The following table gives minimum direct gaps for 14 crystals of four elements. The values were obtained with MN15-L, as implemented in VASP 6.6.1. Structural relaxation was done separately, with r2SCAN, before these calculations. Mean atomic masses are obtained from the chemical formula, not from the calculations.

```
crystal     structure  minimum direct gap (eV)  mean atomic mass (u)
Al2InSbP2        Imm2                      0.4                 58.75
La4TeSO4         Cmmm                      2.7                 77.93
MgCdSn2P4         I-4                      1.8                 62.25
Al2InP2N         Imm2                      1.5                 40.79
Ba2TaInO6       Fm-3m                      5.1                 66.64
Al2InAsP2        Imm2                      1.4                 50.94
CaGe2PbO6       Fm-3m                      1.6                 48.85
AlB2AsP2        I-4m2                      1.1                 30.91
Ba2LaTaO6       Fm-3m                      4.2                 69.05
Ta2PbBi2O9     I4/mmm                      3.4                 80.79
ZnCdSeS           R3m                      1.8                 72.21
AlIn2AsP2       I-4m2                      1.6                 65.58
Ba2ScTaO6       Fm-3m                      4.0                 59.66
BaTa2Bi2O9     I4/mmm                      3.2                 75.80
```

In general, the minimum direct gap is larger where the mean atomic mass is higher. ZnCdSeS does not follow this tendency: its mean atomic mass is higher than that of Ba2ScTaO6 (72.21 u compared with 59.66 u), yet its minimum direct gap is smaller (1.8 eV compared with 4.0 eV). The largest minimum direct gap belongs to Ba2TaInO6 (5.1 eV). The smallest belongs to Al2InSbP2 (0.4 eV). With nearly equal mean atomic mass, 58.75 u for Al2InSbP2 and 59.66 u for Ba2ScTaO6, the two crystals still differ clearly in minimum direct gap, 0.4 eV compared with 4.0 eV. Crystals that contain tantalum, 5 in this table, reach a mean minimum direct gap of 4.0 eV. The remaining crystals have a mean of 1.5 eV.

Calculations of this kind cannot tell whether each of these crystals can be prepared, and some of them exist only on paper.